We have now completed PBE calculations in VASP 6.6.1 for 20 silicon vacancies in crystals that contain oxygen, and the table below gives the resulting gap between filled and empty levels, defect formation energy and maximum atomic spin moment for each of them.

```
crystal    crystal structure                                      defect  gap between filled and empty levels (eV)  defect formation energy (eV)  max. spin moment of an atom (μB)
SiGeO4                  P2_1                Si vacancy, cell of 23 atoms                                      0.86                         15.10                             0.777
VInSi2O8               I-4m2  Si vacancy (site 1 of 2), cell of 35 atoms                                      0.69                         10.84                             0.956
LuTaSi2O8                I-4  Si vacancy (site 1 of 2), cell of 23 atoms                                      0.67                         12.37                             0.603
Hf2SiSnO8              I-4m2                Si vacancy, cell of 47 atoms                                      0.36                         13.40                             0.613
Lu2Si2O7                C2/m                Si vacancy, cell of 32 atoms                                      0.34                         15.54                             0.658
Si2GeO6                   C2                Si vacancy, cell of 35 atoms                                      0.29                         13.98                             0.664
SiO2                  P3_221                Si vacancy, cell of 26 atoms                                      0.26                          7.44                             0.796
In2Si2O7                C2/m                Si vacancy, cell of 32 atoms                                      0.22                         14.94                             0.854
SnSiO4              I4_1/amd                Si vacancy, cell of 35 atoms                                      0.17                         14.02                             0.696
Ni2SiO4               spinel                Si vacancy, cell of 27 atoms                                      0.03                          7.35                             1.474
Si3SnO8                 Immm  Si vacancy (6-fold site), cell of 35 atoms                                      0.00                         12.99                             0.481
ZrHfSi2O8              I-4m2  Si vacancy (site 1 of 2), cell of 35 atoms                                      0.00                         14.67                             0.699
ScInSi2O7                 C2                Si vacancy, cell of 32 atoms                                      0.00                         14.72                             0.719
TaInSi2O8              I-4m2  Si vacancy (site 2 of 2), cell of 35 atoms                                      0.00                         13.93                             0.630
TiSiO4                 F-43m                Si vacancy, cell of 23 atoms                                      0.00                         16.23                             0.694
RbAlSiO4                P6_3                Si vacancy, cell of 41 atoms                                      0.00                         15.75                             0.706
HfSiO4              I4_1/amd                Si vacancy, cell of 35 atoms                                      0.00                         14.69                             0.693
Mg2SiO4               spinel                Si vacancy, cell of 55 atoms                                      0.00                         15.68                             0.588
YTaSi2O8               I-4m2  Si vacancy (site 2 of 2), cell of 35 atoms                                      0.00                         13.60                             0.590
MnSiO4                  Cmmm                Si vacancy, cell of 35 atoms                                      0.00                         11.56                             2.444
```

We see no clear relation between the defect formation energy and the maximum atomic spin moment in this table. Among these crystals, the Si vacancy in MnSiO4 has the largest maximum atomic spin moment, at 2.444 μB, while the Si vacancy in Si3SnO8 has the smallest, at 0.481 μB. The defects are taken to be neutral, and the energies quoted assume that atoms are exchanged with the pure elements.